This table holds 6 cobalt interstitials in crystals that contain silicon. The density of states near the Fermi level and maximum shift of a host atom shown for each were calculated with PBEsol in VASP.

| crystal | crystal structure | defect | DOS within 0.4 eV of the Fermi level (states/eV per atom) | max. shift of a host atom (Å) |
|---|---|---|---|---|
| CoIrSi4 | R-3m | Co interstitial, cell of 25 atoms | 0.339 | 0.10 |
| Co3NiSi8 | I4/mmm | Co interstitial, cell of 25 atoms | 0.244 | 0.11 |
| CoNi2Si6 | Immm | Co interstitial, cell of 37 atoms | 0.205 | 2.66 |
| CoNi3Si8 | Pm-3m | Co interstitial, cell of 25 atoms | 0.206 | 2.65 |
| CoSi2 | fluorite | Co interstitial, cell of 25 atoms | 0.348 | 0.09 |
| CoNiSi4 | R-3m | Co interstitial, cell of 25 atoms | 0.218 | 0.08 |

No crystal in the table has a maximum shift of a host atom above that of the Co interstitial in CoNi2Si6 (2.66 Å) or below that of the Co interstitial in CoNiSi4 (0.08 Å). In most cases, the crystals whose density of states near the Fermi level is higher are those whose maximum shift of a host atom is smaller. Among the exceptions I count the Co interstitial in CoIrSi4 and the Co interstitial in CoNiSi4. Here the crystal with the higher density of states near the Fermi level, the Co interstitial in CoIrSi4 (0.339 states/eV per atom against 0.218 states/eV per atom), has the larger maximum shift of a host atom (0.10 Å against 0.08 Å).